The table lists maximum atomic spin moment and gap between filled and empty levels for 6 point defects in crystals that contain oxygen, calculated with PBE+U in GPAW. All crystal structures had first been relaxed with PBEsol.

```
crystal       crystal structure                      defect  max. spin moment of an atom (μB)  gap between filled and empty levels (eV)
InCuO2                     R-3m  Hg-doped, cell of 28 atoms                              0.16                                       0.0
SrTiO3         cubic perovskite                       25% V                              0.92                                       0.0
Li4H8Br3ClO4                 Pm                      25% Ni                              0.95                                       1.5
MgZn4Cd3O8                 P3m1                      25% Ni                              1.79                                       0.2
CaFeSi2O6                  C2/c                     8.33% N                              3.95                                       1.1
AlFeBi2O6                    R3  Ge-doped, cell of 40 atoms                              4.12                                       0.0
```

The largest maximum atomic spin moment belongs to Ge-doped AlFeBi2O6 (4.12 μB), the smallest to Hg-doped InCuO2 (0.16 μB). No clear link between gap between filled and empty levels and maximum atomic spin moment appears here.